## Table of density of states near the Fermi level and work function for a set of films with (110) faces

This report covers 17 films with (110) faces. Their density of states near the Fermi level and work function were obtained from PBE+rVV10L calculations carried out in VASP and are given in the following table. Before the present calculations, PBE had been used to relax the crystal structures.

```
crystal        crystal structure                    film  DOS within 0.2 eV of the Fermi level (states/eV per atom)  work function (eV)
Hf2Ti3N5(110)                  –  8 Å, Hf at the surface                                                       0.55                3.80
Fe2NiRu(110)                   –  8 Å, Ni at the surface                                                       1.25                4.69
Fe2RhRu(110)                   –  8 Å, Rh at the surface                                                       1.49                4.92
TiN(110)                       –  8 Å, Ti at the surface                                                       0.52                3.15
Co(110)                        –  8 Å, Co at the surface                                                       1.13                4.46
Mo(110)                      bcc                   8.9 Å                                                       0.97                4.74
FeRu(110)                      –  8 Å, Ru at the surface                                                       1.52                4.91
Zr2Ti3N5(110)                  –  8 Å, Zr at the surface                                                       0.56                3.45
InAu(110)                 P4/mmm                   8.0 Å                                                       0.32                4.47
Fe2RuOs(110)                   –  8 Å, Os at the surface                                                       1.32                4.95
Ti3Ta2N5(110)                  –  8 Å, Ta at the surface                                                       0.58                4.19
Co2Ir(110)                     –  8 Å, Ir at the surface                                                       1.42                5.23
Al2CuIr(110)                Cmme                   4.3 Å                                                       0.59                4.75
LaBi(110)              rock salt                   7.1 Å                                                       0.57                3.51
MnGa(110)                 P4/mmm                   9.6 Å                                                       0.68                4.62
AlFe(110)              CsCl type                   6.1 Å                                                       1.27                4.78
TiSnTe4(110)                Imma                  11.4 Å                                                       0.49                4.77
```

A larger work function is, for the most part, accompanied by a higher density of states near the Fermi level. The comparison of TiSnTe4(110) with Co(110) runs against this tendency. Although the work function of TiSnTe4(110) is larger, at 4.77 eV compared with 4.46 eV, its density of states near the Fermi level of 0.49 states/eV per atom is lower than the 1.13 states/eV per atom of Co(110). The tendency is not followed by InAu(110) and Zr2Ti3N5(110) either. For InAu(110) the work function is 4.47 eV and for Zr2Ti3N5(110) it is 3.45 eV, so that InAu(110) has the larger work function. Its density of states near the Fermi level, however, is lower: 0.32 states/eV per atom for InAu(110) against 0.56 states/eV per atom for Zr2Ti3N5(110). A distinction can be drawn between the 5 crystals that contain iron, with a mean density of states near the Fermi level of 1.37 states/eV per atom, and the rest, with 0.70 states/eV per atom.